Point defects in crystals that contain sulfur and their calculated gap between filled and empty levels and defect formation energy

The table below lists the gap between filled and empty levels and defect formation energy of 9 point defects in crystals that contain sulfur, all calculated with r2SCAN+rVV10 in VASP.

| crystal | crystal structure | defect | gap between filled and empty levels (eV) | defect formation energy (eV) |
|---|---|---|---|---|
| Mo2SBr2 | Cmcm | Mo interstitial, cell of 31 atoms | 0.65 | 3.57 |
| GeSb2S4 | R3m | O interstitial, cell of 29 atoms | 0.62 | −1.52 |
| CdSn5S6 | Pm | S-on-Sn antisite (site 3 of 5), cell of 24 atoms | 0.61 | 1.69 |
| W4Se7S | Pm | Se vacancy (site 5 of 7), cell of 23 atoms | 0.56 | 3.34 |
| Mo4Te5S3 | Cm | Te interstitial, cell of 25 atoms | 0.18 | 2.76 |
| Mo4Se7S | P3m1 | H interstitial, cell of 37 atoms | 0.00 | 1.23 |
| MoS2 | P6_3/mmc | Cu interstitial, cell of 25 atoms | 0.00 | 1.31 |
| PbSnS2 | Amm2 | Sn-on-S antisite (1-fold site), cell of 24 atoms | 0.00 | 3.65 |
| CrPS4 | C2/m | Cr vacancy, cell of 35 atoms | 0.00 | 5.07 |

For these crystals, the defect formation energy does not rise or fall in any regular way with the gap between filled and empty levels. A similar gap between filled and empty levels does not guarantee a similar defect formation energy. The O interstitial in GeSb2S4 has 0.62 eV and the S-on-Sn antisite in CdSn5S6 has 0.61 eV, but their defect formation energies are −1.52 eV and 1.69 eV. The energies below are for neutral defects, with atoms exchanged with the pure elements.